# Computed density of states near the Fermi level and Fermi velocity across crystals with the antifluorite structure

Table of density of states near the Fermi level and Fermi velocity, calculated with WC in FLEUR, covering 11 crystals with the antifluorite structure. Geometries: taken from a prior relaxation with r2SCAN. The column of mean atomic mass was worked out from the formulae, not calculated.

| crystal | mean atomic mass (u) | DOS within 0.2 eV of the Fermi level (states/eV per atom) | mean Fermi velocity (×10⁵ m/s) |
|---|---|---|---|
| Al2Co | 37.6 | 0.63 | 5.663 |
| Al2Rh | 52.3 | 0.48 | 8.043 |
| Al2Ni | 37.6 | 0.43 | 8.935 |
| Al2Ir | 82.1 | 0.42 | 8.457 |
| Al2Pt | 83.0 | 0.39 | 9.937 |
| In2Pd | 112.0 | 0.39 | 11.429 |
| Al2Pd | 53.5 | 0.39 | 10.578 |
| Ga2Pd | 82.0 | 0.38 | 10.695 |
| Ga2Au | 112.1 | 0.31 | 11.164 |
| Al2Au | 83.6 | 0.31 | 10.905 |
| Al2Cu | 39.2 | 0.28 | 11.360 |

On the whole, crystals with a higher Fermi velocity have a lower density of states near the Fermi level, though not without exception. The trend fails for In2Pd and Al2Au. Although the Fermi velocity of In2Pd is higher (11.429 ×10⁵ m/s, against 10.905 ×10⁵ m/s), its density of states near the Fermi level is higher, at 0.39 states/eV per atom against 0.31 states/eV per atom. The Fermi velocity goes up steadily as one element is swapped for the next down its group (Al2Pd 10.578 ×10⁵ m/s, Ga2Pd 10.695 ×10⁵ m/s, In2Pd 11.429 ×10⁵ m/s). Of all entries, In2Pd shows the highest Fermi velocity (11.429 ×10⁵ m/s) and Al2Co the lowest (5.663 ×10⁵ m/s).